Maximum gap near the Fermi level and distance to the site's neighbours of point defects in crystals that contain aluminium: calculated values

The maximum gap near the Fermi level and distance to the site's neighbours of 15 point defects in crystals that contain aluminium have been calculated with r2SCAN, using the unnamed code. The results are collected in the following table.

```json
[
  {"crystal": "AlGa2As2P", "crystal structure": "P3m1", "defect": "Se-doped, cell of 24 atoms", "max. gap near the Fermi level (eV)": 1.364, "mean distance to neighbours (Å)": 2.55},
  {"crystal": "ScAlO3", "crystal structure": "R3c", "defect": "25% Pb", "max. gap near the Fermi level (eV)": 2.536, "mean distance to neighbours (Å)": 2.32},
  {"crystal": "AlIn6As7", "crystal structure": "Cm", "defect": "Ga-doped, cell of 28 atoms", "max. gap near the Fermi level (eV)": 0.405, "mean distance to neighbours (Å)": 2.49},
  {"crystal": "Sr2TaAlO6", "crystal structure": "Fm-3m", "defect": "Se-doped, cell of 40 atoms", "max. gap near the Fermi level (eV)": 3.632, "mean distance to neighbours (Å)": 2.39},
  {"crystal": "AlAgO2", "crystal structure": "P6_3/mmc", "defect": "5.56% As", "max. gap near the Fermi level (eV)": 1.013, "mean distance to neighbours (Å)": 2.09},
  {"crystal": "AlGaO3", "crystal structure": "R3c", "defect": "Ge-doped, cell of 40 atoms", "max. gap near the Fermi level (eV)": 3.926, "mean distance to neighbours (Å)": 2.04},
  {"crystal": "AlGaIn2N4", "crystal structure": "Cm", "defect": "25% Si", "max. gap near the Fermi level (eV)": 1.149, "mean distance to neighbours (Å)": 1.79},
  {"crystal": "AlGaIn2P4", "crystal structure": "Cm", "defect": "12.5% C", "max. gap near the Fermi level (eV)": 1.377, "mean distance to neighbours (Å)": 2.13},
  {"crystal": "Sc4AlN5", "crystal structure": "I4/m", "defect": "S-doped, cell of 30 atoms", "max. gap near the Fermi level (eV)": 0.709, "mean distance to neighbours (Å)": 2.42},
  {"crystal": "LaAlO3", "crystal structure": "R-3c", "defect": "25% P", "max. gap near the Fermi level (eV)": 2.849, "mean distance to neighbours (Å)": 2.14},
  {"crystal": "Al2CuAsSe2", "crystal structure": "I-4m2", "defect": "Sb-doped, cell of 30 atoms", "max. gap near the Fermi level (eV)": 0.788, "mean distance to neighbours (Å)": 2.57},
  {"crystal": "ZnAlGaO4", "crystal structure": "Imma", "defect": "Sb-doped, cell of 28 atoms", "max. gap near the Fermi level (eV)": 1.131, "mean distance to neighbours (Å)": 2.19},
  {"crystal": "ScAlGa2O6", "crystal structure": "R3", "defect": "Ge-doped, cell of 40 atoms", "max. gap near the Fermi level (eV)": 3.934, "mean distance to neighbours (Å)": 2.03},
  {"crystal": "Al2O3", "crystal structure": "R-3c", "defect": "4.17% Br", "max. gap near the Fermi level (eV)": 6.017, "mean distance to neighbours (Å)": 2.29},
  {"crystal": "AlIn3N4", "crystal structure": "P-43m", "defect": "Ge-doped, cell of 32 atoms", "max. gap near the Fermi level (eV)": 0.663, "mean distance to neighbours (Å)": 1.90}
]
```

The largest distance to the site's neighbours in the table is found for Sb-doped Al2CuAsSe2 (2.57 Å), the smallest for AlGaIn2N4 with 25% Si (1.79 Å). No clear relation between the distance to the site's neighbours and the maximum gap near the Fermi level is seen in this table. The distance to the site's neighbours of Se-doped Sr2TaAlO6, 2.39 Å, is close to that of S-doped Sc4AlN5, 2.42 Å. The maximum gap near the Fermi level, however, is 3.632 eV for Se-doped Sr2TaAlO6 and 0.709 eV for S-doped Sc4AlN5.